On the formation energy and band gap of crystals that contain strontium

The following table gathers calculated formation energy and band gap for 8 crystals that contain strontium. The calculations were performed in the unnamed plane-wave code at the PBEsol level. Calculations of this kind do not reveal whether all of these crystals can actually be made, and some of them exist only on paper.

| crystal | structure | formation energy (eV/atom) | band gap (eV) |
|---|---|---|---|
| SrMgInAg | I4/mmm | -0.205 | 0.000 |
| Sr5CaGeSnO2 | Amm2 | -1.542 | 0.000 |
| SrAs2O6 | P-31m | -1.868 | 3.618 |
| Sr2Mg5Pt5 | Amm2 | -0.629 | 0.000 |
| BaSrCa8 | P4/m | 0.018 | 0.000 |
| Cs3Sr2PbCl9 | P-3m1 | -2.080 | 4.333 |
| SrSiSb | R3 | -0.367 | 0.000 |
| BaSrNi6O8 | Immm | -1.249 | 0.000 |

The extremes of formation energy are found in BaSrCa8 (0.018 eV/atom) and Cs3Sr2PbCl9 (-2.080 eV/atom). A higher formation energy tends to go with a smaller band gap in this table.